For 14 crystals that contain zinc, the Poisson's ratio, volume per atom, bulk modulus and transverse speed of sound given below were calculated with PET-MAD-S 1.6, using UPET 0.3.1.

```
crystal         structure  Poisson's ratio  volume per atom (Å³)  bulk modulus (GPa)  transverse speed of sound (km/s)
Li2ZnAl             F-43m             0.13                 14.74               43.01                             3.780
ZnHgSe2              P3m1             0.34                 26.13               52.13                             1.680
Sr2ZnH6            I4/mmm             0.23                 11.81               40.61                             2.630
Zn3CdSeS3              Cm             0.33                 21.75               67.02                             2.381
CaZn2Cu3             Cmmm             0.30                 15.55               82.28                             2.444
Mg3Zn6Cd3Se4S8         Cm             0.34                 22.83               60.85                             2.321
Zn3Al3SbAs2Se3         Cm             0.26                 23.93               58.17                             2.678
ZnCdSn2As4            I-4             0.29                 26.80               55.69                             2.208
La2MgZn            P4/mmm             0.32                 28.88               35.00                             1.641
ZnSnAs2             I-42d             0.26                 25.31               57.60                             2.443
ZnCdTe2             I-42d             0.32                 31.67               42.27                             1.767
VZn2Al             P4/mmm             0.24                 13.69              119.54                             3.471
ZnCdCu4Sn2S8           C2             0.34                 20.54               70.07                             2.342
LiZnPTe4              I-4             0.28                 31.49               21.94                             1.553
```

The transverse speed of sound is highest for Li2ZnAl, at 3.780 km/s, and lowest for LiZnPTe4, at 1.553 km/s. Where the volume per atom is larger, the transverse speed of sound is mostly lower. Zn3Al3SbAs2Se3 departs from this tendency: its volume per atom is larger than that of ZnCdCu4Sn2S8 (23.93 Å³ against 20.54 Å³), yet its transverse speed of sound is higher (2.678 km/s against 2.342 km/s). Among the crystals, the 3 that contain aluminium average 3.310 km/s in transverse speed of sound, against 2.128 km/s for the remainder.